### Crystals that contain mercury and their calculated minimum direct gaps

The table below lists the minimum direct gaps of 8 crystals that contain mercury, as calculated with G0W0@PBE in VASP. The crystal structures used here had previously been relaxed with PBE+D3(BJ). The mean atomic mass in the table is not a result of the calculations. It follows directly from the chemical formula.

| crystal | structure | mean atomic mass (u) | minimum direct gap (eV) |
|---|---|---|---|
| HgPbTeSe | P6_3mc | 153.6 | 0.89 |
| HgF2 | rutile | 79.5 | 3.53 |
| HgO | Pnma | 108.3 | 2.57 |
| HgPbS2 | R3m | 118.0 | 1.22 |
| HgI2 | P4_2/nmc | 151.5 | 2.02 |
| HgTe | P3_221 | 164.1 | 0.91 |
| Hg3TeS2 | C2 | 132.2 | 1.19 |
| HgPbSe2 | R3m | 141.4 | 1.02 |

The minimum direct gap is largest for HgF2, which reaches 3.53 eV, and smallest for HgPbTeSe, which has 0.89 eV. The minimum direct gap and the mean atomic mass tend to move in opposite directions: where the minimum direct gap is larger, the mean atomic mass is mostly lower. One exception is HgI2. Its minimum direct gap of 2.02 eV exceeds the 1.19 eV of Hg3TeS2, while its mean atomic mass, at 151.5 u, is higher than that of Hg3TeS2, at 132.2 u. If we separate the 3 crystals that contain tellurium from the rest, we find a mean minimum direct gap of 1.00 eV for them and of 2.07 eV for the others.